We now look at 13 crystals of the Cu3Au type. Their shear modulus, lattice parameter a and Poisson's ratio, as given below, come from PBEsol calculations carried out in Quantum ESPRESSO 7.5. Unlike the other columns, the mean atomic mass needs no calculation of the crystal. The formula fixes it.

```
crystal	mean atomic mass (u)	shear modulus (GPa)	a (Å)	Poisson's ratio
SrCa3	52.0	7	5.571	0.2993
LaSc3	68.4	16	4.717	0.3445
InCd3	113.0	6	4.431	0.4469
ZrCd3	107.1	36	4.345	0.3234
NbCd3	107.5	56	4.226	0.2890
Ti3Sn	65.6	37	4.111	0.3654
LiGa3	54.0	24	3.983	0.3146
TiAl3	32.2	75	3.946	0.2278
ZrIr3	167.0	166	3.932	0.2647
HfIr3	188.8	170	3.921	0.2674
TaRu3	121.0	143	3.853	0.2977
TiIr3	156.1	187	3.833	0.2593
Ni3Pb	95.8	73	3.745	0.3129
```

Crystals with a higher shear modulus mostly have a smaller lattice parameter a, although this is a tendency rather than a strict rule. An exception appears with ZrIr3 and Ni3Pb. The lattice parameter a of ZrIr3 is larger (3.932 Å, against 3.745 Å for Ni3Pb), even though ZrIr3 has the higher shear modulus (166 GPa, against 73 GPa). A similar case involves NbCd3 and LiGa3. Comparing the two, NbCd3 has the higher shear modulus at 56 GPa, whereas LiGa3 has 24 GPa. Even so, the lattice parameter a of NbCd3 is larger than that of LiGa3, 4.226 Å against 3.983 Å. For TiIr3 187 GPa, ZrIr3 166 GPa, HfIr3 170 GPa, which differ only in one element from the same group, there is no consistent rise or fall in the shear modulus.